### Minimum direct gaps in a set of crystals that contain silicon

Calculations with rSCAN in VASP 6.6.1 provide the minimum direct gaps of 20 crystals that contain silicon, which are given in the table below. The crystal structures had been relaxed with PBE before these calculations. Unlike the other columns, the mean atomic mass is not calculated but taken from the formula.

| crystal | structure | minimum direct gap (eV) | mean atomic mass (u) |
|---|---|---|---|
| BeSiN2 | I-42d | 4.182 | 16.28 |
| Li2MgSi2O6 | R-3 | 4.458 | 17.30 |
| CaLi2Si2O6 | R-3 | 4.122 | 18.74 |
| SiO2 | I-4 | 6.251 | 20.03 |
| SiC | wurtzite | 4.454 | 20.05 |
| SiC | P6_3mc | 3.793 | 20.05 |
| Al2SiO5 | Pnma | 5.792 | 20.26 |
| SiGeO4 | P6_3 | 4.959 | 27.45 |
| MgCu2Si2O6 | R-3 | 1.455 | 27.60 |
| Sc2Ga2SiO8 | C2/m | 3.595 | 29.65 |
| Ga2SiO5 | Pnma | 3.867 | 30.94 |
| Li2HgSi2O6 | R-3 | 2.421 | 33.33 |
| Si3Ge | Imm2 | 0.646 | 39.22 |
| In2SiO5 | Pnma | 2.733 | 42.21 |
| HfSi2PbO8 | I-4m2 | 1.396 | 47.49 |
| Y2Si3As4O3 | P-42_1m | 1.596 | 50.81 |
| BaSi2 | Pnma | 1.093 | 64.50 |
| BaSi2 | P4_332 | 0.180 | 64.50 |
| SiSn | P3m1 | 0.428 | 73.40 |
| ZrPtSi | half-Heusler | 2.134 | 104.80 |

- The mean atomic mass and the minimum direct gap tend to move in opposite directions: where the mean atomic mass is higher, the minimum direct gap is usually smaller.
- ZrPtSi and Si3Ge form an exception: with mean atomic mass values of 104.80 u and 39.22 u, the minimum direct gap of ZrPtSi (2.134 eV) is larger than that of Si3Ge (0.646 eV).
- The tendency is also not followed by Al2SiO5 and BeSiN2. In this pair it is Al2SiO5 that has the higher mean atomic mass, at 20.26 u compared with 16.28 u for BeSiN2. Its minimum direct gap, however, is larger, amounting to 5.792 eV as against 4.182 eV.